**A table of Young's modulus and bulk modulus for crystals that contain bismuth**

Calculations with PBEsol in the unnamed plane-wave code provide the Young's modulus and bulk modulus of the 17 crystals that contain bismuth gathered in the table below. Of the quantities in the table, only the mean atomic mass is not a calculated result, being given by the formula of each crystal.

\begin{tabular}{lrrr}
\hline
crystal & Young's modulus (GPa) & mean atomic mass (u) & bulk modulus (GPa) \\
\hline
CaMg2Bi2 (P-3m1) & 59.2 & 101.3 & 38 \\
V4Fe4Bi3As (P-43m) & 64.7 & 94.1 & 166 \\
MgBi2O6 (P4\_2/mnm) & 164.6 & 59.8 & 134 \\
YBiSeO2 (Cmcm) & 91.8 & 81.8 & 85 \\
Ti3Nb3Bi2 (R32) & 66.5 & 105.0 & 143 \\
AlGaBi2 (I-42d) & 55.0 & 128.7 & 42 \\
Li3Bi (Fm-3m) & 55.2 & 57.4 & 30 \\
FeBi2 (I4/mcm) & 71.3 & 157.9 & 78 \\
SrBiClO2 (Cmcm) & 44.0 & 72.8 & 45 \\
Pt2Bi3Sb (R-3) & 96.7 & 189.8 & 101 \\
Bi2Se3 (P-3m1) & 32.7 & 131.0 & 27 \\
Al6BiSbAs4 (C222) & 85.5 & 66.0 & 63 \\
CaCuBi (Pnma) & 77.8 & 104.2 & 55 \\
Ba2TaBiO6 (C2/m) & 122.0 & 76.1 & 134 \\
ScBiO4 (I-4) & 12.0 & 53.0 & 9 \\
Nb3Bi (Pm-3n) & 191.6 & 121.9 & 174 \\
LiMgBi (P4/nmm) & 51.5 & 80.1 & 37 \\
\hline
\end{tabular}

Among these crystals the Young's modulus is highest for Nb3Bi, at 191.6 GPa, and lowest for ScBiO4, at 12.0 GPa. The Young's modulus broadly follows the bulk modulus, so that crystals whose bulk modulus is higher tend to have a Young's modulus that is higher too. A departure from this tendency is seen for V4Fe4Bi3As and YBiSeO2. Of the two, V4Fe4Bi3As has the higher bulk modulus, 166 GPa compared with 85 GPa, whereas its Young's modulus, 64.7 GPa, is lower than the 91.8 GPa of YBiSeO2.